# Table of Debye temperature, elastic constant C12 and lattice thermal conductivity at 300 K for crystals of space group P3m1

This table summarises the Debye temperature, elastic constant C12 and lattice thermal conductivity at 300 K of 7 crystals of space group P3m1. Each value comes from a PBEsol calculation run in the unnamed code.

```
crystal     elastic Debye temperature (K)  C12 (GPa)  lattice thermal conductivity at 300 K (W/(m K))
AlGaSbP                            335.75      43.93                                               26
Al2GaSbAs2                         318.95      38.82                                               23
Ga3SbAsP                           317.22      39.93                                               19
Zn6Te3Se2S                         248.51      41.86                                                7
ZnCdO2                             272.67      92.90                                                6
Cd6Te3Se2S                         167.81      38.86                                                3
Hg6Te3Se2S                         137.53      40.04                                                0
```

The highest lattice thermal conductivity at 300 K in the table belongs to AlGaSbP, at 26 W/(m K), and the lowest to Hg6Te3Se2S, at 0 W/(m K). On the whole, the lattice thermal conductivity at 300 K tends to rise with the Debye temperature. ZnCdO2 and Zn6Te3Se2S go against this tendency. ZnCdO2 has the higher Debye temperature (272.67 K against 248.51 K), yet its lattice thermal conductivity at 300 K is lower (6 W/(m K) against 7 W/(m K)). Averaged over the 3 crystals that contain gallium, the lattice thermal conductivity at 300 K is 23 W/(m K). The remaining crystals average 4 W/(m K).